### A table of crystals of space group Cm: band gaps

Using PBE in VASP, we calculated the band gaps of 8 crystals of space group Cm, and the results are collected in the table below. Before any of these values were calculated, the structures were relaxed using r2SCAN. Unlike the other columns, the mean atomic mass was not calculated but simply read off the chemical formula.

```
crystal	mean atomic mass (u)	band gap (eV)
Zr2HfTiO8	45	2.9
AlGaAsP	51	1.5
YSc2Ga2InN6	43	1.4
Hf2WMoO10	57	0.7
WMo3N4	66	0.0
Pd6Pt2SiGe7	98	0.0
Ge11C3	60	0.0
Si4GeSn	51	0.0
```

A larger band gap tends to go with a lower mean atomic mass in this table. The comparison of Hf2WMoO10 with Si4GeSn goes against the trend. With 0.7 eV to 0.0 eV, Hf2WMoO10 has the larger band gap, but with 57 u to 51 u, its mean atomic mass is the higher of the two.